Point defects in crystals that contain selenium: maximum atomic spin moment and gap between filled and empty levels

Here are 6 point defects in crystals that contain selenium, and for each one we've got the maximum atomic spin moment and gap between filled and empty levels, computed with PBE using CP2K 2026.2. The atomic positions and cells were relaxed with PBEsol first.

| crystal | crystal structure | defect | max. spin moment of an atom (μB) | gap between filled and empty levels (eV) |
|---|---|---|---|---|
| Cd5Te4Se | R3m | Mn-doped, cell of 30 atoms | 4.76 | 0.50 |
| MnBi2Se4 | C2/m | Se vacancy (site 3 of 4), cell of 27 atoms | 4.62 | 0.19 |
| MnCdSe2 | C2/m | Cd-on-Mn antisite, cell of 32 atoms | 4.60 | 0.32 |
| MnGeP2Se6 | – | Se-on-P antisite, sheet, cell of 30 atoms | 4.30 | 0.00 |
| MoSe2 | – | 7.14% P, sheet | 0.44 | 0.10 |
| WMoSe4 | – | W vacancy, sheet, cell of 35 atoms | 0.00 | 0.00 |

Roughly speaking, crystals with a larger maximum atomic spin moment tend to have a larger gap between filled and empty levels too. It doesn't hold for the Se vacancy in MnBi2Se4 compared with the Cd-on-Mn antisite in MnCdSe2. Its maximum atomic spin moment is larger (4.62 μB against 4.60 μB), yet its gap between filled and empty levels, at 0.19 eV, is smaller than that of the Cd-on-Mn antisite in MnCdSe2, at 0.32 eV.